## Computed values of density and mean nearest-neighbour distance: crystals that contain bismuth

Values of density and mean nearest-neighbour distance are given for 7 crystals that contain bismuth. All were calculated with PBEsol+D3(BJ) in GPAW 26.7.0.

```
crystal            structure  density (g/cm³)  mean nearest-neighbour distance (Å)
Ca3BiN                 Pm-3m            5.215                                2.589
Ga4BiP3                P-43m            5.393                                2.418
LuBi               rock salt           11.563                                3.021
Cs2AgBiBr6             Fm-3m            5.233                                2.959
Ag2AuBi                P-6m2           13.230                                2.849
AlBiO3      cubic perovskite            9.037                                2.023
BiSb                     R3m            9.035                                2.989
```

Sorting the entries by mean nearest-neighbour distance does not bring the density into any clear order. Cs2AgBiBr6 and BiSb have nearly the same mean nearest-neighbour distance (2.959 Å and 2.989 Å), but their density differs clearly: 5.233 g/cm³ and 9.035 g/cm³. AlBiO3 has the smallest mean nearest-neighbour distance in the table, at 2.023 Å. The largest mean nearest-neighbour distance, 3.021 Å, is found for LuBi.